### Crystals that contain strontium: transverse speed of sound and shear modulus

Listed below are the transverse speed of sound and shear modulus of 11 crystals that contain strontium, as calculated with MACE-MPA-0 in MACE. No calculation is needed for the mean atomic mass, which follows from the formula alone.

| crystal | structure | transverse speed of sound (km/s) | mean atomic mass (u) | shear modulus (GPa) |
|---|---|---|---|---|
| Sr2HfSiO6 | Fm-3m | 4.127 | 48 | 114.46 |
| SrCaHf2O6 | Fm-3m | 3.700 | 58 | 94.28 |
| SrZr2PbO6 | Fm-3m | 3.571 | 57 | 81.75 |
| BaSrZrRuO6 | Pmmm | 3.342 | 51 | 67.54 |
| Ba2SrTi3O9 | P3m1 | 3.137 | 43 | 54.05 |
| SrRu2PbO6 | Fm-3m | 2.537 | 59 | 49.56 |
| K2SrSb2O7 | I4/mmm | 3.154 | 43 | 47.76 |
| SrTi2SnO6 | Amm2 | 3.029 | 40 | 42.90 |
| Sr3PbO | Pm-3m | 2.414 | 97 | 33.66 |
| SrMgTe2 | P4/mmm | 2.255 | 92 | 23.45 |
| Sr2ZnPd2 | C2/c | 1.858 | 91 | 21.04 |

Of all entries, Sr2HfSiO6 has the highest transverse speed of sound (4.127 km/s) and Sr2ZnPd2 the lowest (1.858 km/s). As a tendency, shear modulus and transverse speed of sound rise together. Entries with a higher shear modulus generally show a higher transverse speed of sound. Not every pair follows this. Ba2SrTi3O9 has a higher shear modulus than K2SrSb2O7, 54.05 GPa against 47.76 GPa, yet its transverse speed of sound is lower: 3.137 km/s against 3.154 km/s.

Calculations of this kind do not show whether all of these crystals can be made. Some of them exist only on paper.